Calculated values for crystals that contain nitrogen: estimated Vickers hardness and maximum zone-centre phonon frequency without LO shift

Each of the 7 crystals that contain nitrogen in the table has been treated with MACE-MPA-0 in MACE, and the estimated Vickers hardness and maximum zone-centre phonon frequency without LO shift given there are the results of these calculations.

| crystal | estimated Vickers hardness (GPa) | max. phonon at Γ, no LO shift (cm⁻¹) |
|---|---|---|
| SiSn2N4 (spinel) | 18.51 | 707.52 |
| Si5CN8 (R-3m) | 25.14 | 934.30 |
| AlGaIn4N6 (Cm) | 9.64 | 631.43 |
| Al2PN (P-4m2) | 7.93 | 532.33 |
| In3AsPN (Cm) | 3.75 | 441.12 |
| AlGa3In4N8 (P3m1) | 9.30 | 691.84 |
| Ga3AsPN (P3m1) | 5.17 | 503.79 |

The table shows a general tendency for the estimated Vickers hardness to rise with the maximum zone-centre phonon frequency without LO shift, even if individual crystals depart from it. A comparison of AlGa3In4N8 with AlGaIn4N6 runs the other way. With 691.84 cm⁻¹ against 631.43 cm⁻¹, the maximum zone-centre phonon frequency without LO shift of AlGa3In4N8 is higher, while its estimated Vickers hardness, 9.30 GPa against 9.64 GPa, is lower.